A table of volume per atom, density and band gap for crystals that contain sodium

Using PBEsol in VASP, we obtained the volume per atom, density and band gap of 14 crystals that contain sodium. The table shows them. The mean atomic mass follows directly from the composition. It is not computed.

| crystal | structure | volume per atom (Å³) | mean atomic mass (u) | density (g/cm³) | band gap (eV) |
|---|---|---|---|---|---|
| NaTaGeO5 | C2/c | 12.9 | 45 | 5.7 | 3.4 |
| NaSr2BrO6 | Fm-3m | 12.4 | 37 | 5.0 | 1.0 |
| NaLiMo2O6 | R32 | 10.9 | 32 | 4.8 | 0.0 |
| NaSnSb | P6_3mc | 31.0 | 88 | 4.7 | 0.0 |
| NaScZr2O6 | P4/mmm | 13.2 | 35 | 4.4 | 1.7 |
| Cs2NaYBr6 | Fm-3m | 35.4 | 86 | 4.0 | 4.2 |
| Na2PdF4 | P2_1/c | 13.8 | 33 | 3.9 | 1.1 |
| Na6Li2HfO6 | P1 | 12.1 | 28 | 3.9 | 2.9 |
| Na3Ag3P2 | Pmmm | 24.6 | 57 | 3.8 | 0.0 |
| Na3SbAs2Cl2 | Fmm2 | 23.6 | 51 | 3.6 | 0.0 |
| NaMg2AlSe4 | I-42m | 26.2 | 52 | 3.3 | 2.4 |
| Na5LiSb2 | P4/mmm | 25.0 | 46 | 3.0 | 0.6 |
| KNa2Sb | Heusler | 28.4 | 52 | 3.0 | 0.8 |
| NaLi3Cr2O8 | C2/m | 11.5 | 20 | 2.9 | 2.5 |

The volume per atom is largest for Cs2NaYBr6, at 35.4 Å³, and smallest for NaLiMo2O6, at 10.9 Å³. In most cases, a larger volume per atom goes with a higher mean atomic mass. An exception is Na2PdF4. Its volume per atom of 13.8 Å³ is larger than the 12.9 Å³ of NaTaGeO5. Its mean atomic mass of 33 u is lower than the 45 u of NaTaGeO5.